Calculations with CHGNet 0.3.0 in the chgnet package provide the density and volume per atom of the 14 crystals of three elements gathered in the table below. The mean atomic mass is listed alongside the calculated values, although it follows simply from the composition given by the formula.

```
crystal   structure  density (g/cm³)  mean atomic mass (u)  volume per atom (Å³)
RbFeCl3    P6_3/mmc             3.21                  49.5                25.596
VO2F         P4/mmm             3.23                  25.5                13.107
V2CuO6         C2/m             3.80                  29.0                12.695
Si3Ge4Sn        R3m             4.30                  61.7                23.808
CsSb2Se6      Fd-3m             4.61                  94.5                34.023
LiCoO2         R-3m             4.94                  24.5                 8.225
SrNbO3         Imma             5.61                  45.7                13.530
Cd2TeS       P4/mmm             6.26                  96.1                25.495
AgSbO3          R-3             6.42                  55.5                14.363
ZnIn2O4      spinel             6.46                  51.3                13.189
Ti2MnFe      P4/mmm             6.54                  51.6                13.109
ZrHfMo4       F-43m             9.87                 108.9                18.328
HfTaSi         Amm2            12.26                 129.2                17.492
LuIr2Si2     I4/mmm            12.55                 123.1                16.292
```

A tendency can be seen between the two properties, in that a higher mean atomic mass usually comes with a higher density. A departure from this tendency is seen for RbFeCl3 and LiCoO2. Of the two, RbFeCl3 has the higher mean atomic mass, 49.5 u compared with 24.5 u, whereas its density, 3.21 g/cm³, is lower than the 4.94 g/cm³ of LiCoO2.

The lower density of RbFeCl3 may seem surprising, given that its atoms are heavier than those of LiCoO2. The explanation lies wholly in the volume per atom, which is 25.596 Å³ for RbFeCl3 and only 8.225 Å³ for LiCoO2, and density is the mean atomic mass divided by this volume. Another departure occurs between CsSb2Se6 and ZnIn2O4. Here CsSb2Se6 combines the higher mean atomic mass, 94.5 u as against 51.3 u, with a density of 4.61 g/cm³ that is lower than that of ZnIn2O4 (6.46 g/cm³). That CsSb2Se6 is less dense than ZnIn2O4 despite its heavier atoms follows from the room those atoms occupy. The volume per atom is 34.023 Å³ for CsSb2Se6, compared with 13.189 Å³ for ZnIn2O4, and because density equals mean atomic mass over volume per atom, this is the whole reason. Among the 3 crystals that contain silicon, the density is 9.70 g/cm³ on average, while the remaining crystals give a mean of 5.54 g/cm³.